# Films with (110) faces that contain silver: work function and density of states near the Fermi level

The following work function and density of states near the Fermi level of 6 films with (110) faces that contain silver come from calculations I ran in SIESTA 5.4.2 with PBE. The geometries come from a prior relaxation with PBEsol.

```
crystal,crystal structure,film,work function (eV),DOS within 0.2 eV of the Fermi level (states/eV per atom)
ScAlAg2(110),Heusler,6.9 Å,3.6,0.59
SrAg2(110),Imma,8.0 Å,2.6,0.47
CoAg(110),P4/nmm,3.9 Å,4.4,0.89
TiAg2Au(110),P4/mmm,7.1 Å,4.3,0.80
NiAg(110),CsCl type,4.2 Å,4.5,1.67
AlCoAg(110),I4mm,12.2 Å,4.4,0.68
```

Where the density of states near the Fermi level is higher, the work function tends to be larger too. TiAg2Au(110) goes against this. Its density of states near the Fermi level is higher than that of AlCoAg(110) (0.80 states/eV per atom against 0.68 states/eV per atom), yet its work function is smaller (4.3 eV against 4.4 eV). At the top end of work function is NiAg(110) with 4.5 eV. At the bottom end is SrAg2(110) with 2.6 eV.